This table contains 15 point defects in crystals that contain silicon. Their maximum shift of a host atom and gap between filled and empty levels were computed in the unnamed code with r2SCAN+D3(BJ)-ATM.

| crystal | crystal structure | defect | max. shift of a host atom (Å) | gap between filled and empty levels (eV) |
|---|---|---|---|---|
| Y2Si2O7 | C2/m | Si vacancy, cell of 32 atoms | 0.59 | 1.288 |
| SiGeSn2O8 | P2 | Sn vacancy (site 1 of 2), cell of 47 atoms | 0.15 | 0.000 |
| GaCuSiSe4 | I-4 | Si vacancy, cell of 34 atoms | 0.77 | 1.200 |
| SiGe9 | I-4 | Ge-on-Si antisite, cell of 40 atoms | 0.04 | 0.561 |
| ScInSiGeO7 | P1 | O interstitial, cell of 34 atoms | 0.91 | 3.533 |
| SiGe4SnN8 | I-4 | N vacancy (next to 2 Ge and 1 Si), cell of 27 atoms | 0.22 | 0.296 |
| MgSiO3 | R3c | Si-on-Mg antisite, cell of 40 atoms | 0.21 | 2.866 |
| HfPtSi | half-Heusler | Pt vacancy, cell of 23 atoms | 0.28 | 0.753 |
| Si3GeSn2N8 | Pm | N vacancy (site 3 of 8), cell of 27 atoms | 0.15 | 0.000 |
| Zr2HfTiSi4O16 | C2 | Si vacancy (site 1 of 3), cell of 23 atoms | 0.21 | 1.328 |
| SnSiO4 | C222_1 | O vacancy (site 2 of 2), cell of 23 atoms | 0.45 | 3.652 |
| Si2Ge3SnN8 | Pm | N vacancy (site 4 of 8), cell of 27 atoms | 0.39 | 0.000 |
| Si2Ge2SnC | P3m1 | H interstitial, −2% biaxial strain in the (0001) plane, cell of 55 atoms | 0.92 | 0.000 |
| MgZnSi2N4 | Pc | Mg vacancy, cell of 31 atoms | 0.22 | 0.025 |
| Si2GeN4 | Imma | Si vacancy (4-fold site), cell of 27 atoms | 0.42 | 0.000 |

The largest maximum shift of a host atom in the table is found for the H interstitial in Si2Ge2SnC (0.92 Å), the smallest for the Ge-on-Si antisite in SiGe9 (0.04 Å). The values show no evident connection between the maximum shift of a host atom and the gap between filled and empty levels. The maximum shift of a host atom is nearly the same for the O interstitial in ScInSiGeO7 (0.91 Å) and the H interstitial in Si2Ge2SnC (0.92 Å), but the gap between filled and empty levels differs clearly: 3.533 eV against 0.000 eV.